### Data on change in volume per atom and distance to the site's neighbours for point defects in crystals that contain oxygen

Listed below are 11 point defects in crystals that contain oxygen with their change in volume per atom and distance to the site's neighbours, as obtained from PBEsol calculations in the unnamed plane-wave code.

<table>
<tr><th>crystal</th><th>crystal structure</th><th>defect</th><th>change in volume (%)</th><th>mean distance to neighbours (Å)</th></tr>
<tr><td>GeNi2O4</td><td>spinel</td><td>B-doped, cell of 28 atoms</td><td>−5.030</td><td>1.5335</td></tr>
<tr><td>Pb3O4</td><td>Pbam</td><td>As-doped, cell of 28 atoms</td><td>−3.276</td><td>1.8886</td></tr>
<tr><td>Ti5VO10</td><td>Amm2</td><td>5% N</td><td>−0.867</td><td>1.9695</td></tr>
<tr><td>ZnWO4</td><td>P2/c</td><td>Ga-doped, cell of 24 atoms</td><td>−0.836</td><td>2.0255</td></tr>
<tr><td>SrZrTeO6</td><td>P312</td><td>Ta-doped, cell of 54 atoms</td><td>0.011</td><td>2.0005</td></tr>
<tr><td>CaZnO2</td><td>P3m1</td><td>Y-doped, cell of 48 atoms</td><td>0.132</td><td>2.1335</td></tr>
<tr><td>LiNbO3</td><td>R3c</td><td>H-doped, cell of 40 atoms</td><td>0.292</td><td>2.1681</td></tr>
<tr><td>ZrHf3O8</td><td>P-42m</td><td>In-doped, cell of 48 atoms</td><td>0.832</td><td>2.1007</td></tr>
<tr><td>TiWO4</td><td>Cm</td><td>25% Nb</td><td>1.813</td><td>2.0324</td></tr>
<tr><td>PbO2</td><td>rutile</td><td>6.25% C</td><td>2.236</td><td>2.2690</td></tr>
<tr><td>ZnO</td><td>zinc blende</td><td>Se-doped, cell of 32 atoms</td><td>4.037</td><td>2.3387</td></tr>
</table>

The table shows a tendency for the distance to the site's neighbours to be larger in crystals whose change in volume per atom is larger. An exception is TiWO4 with 25% Nb: its change in volume per atom is larger than that of Y-doped CaZnO2 (1.813 % against 0.132 %), but its distance to the site's neighbours is smaller (2.0324 Å against 2.1335 Å). B-doped GeNi2O4 has the smallest change in volume per atom in the table, at −5.030 %. The largest change in volume per atom, 4.037 %, is found for Se-doped ZnO.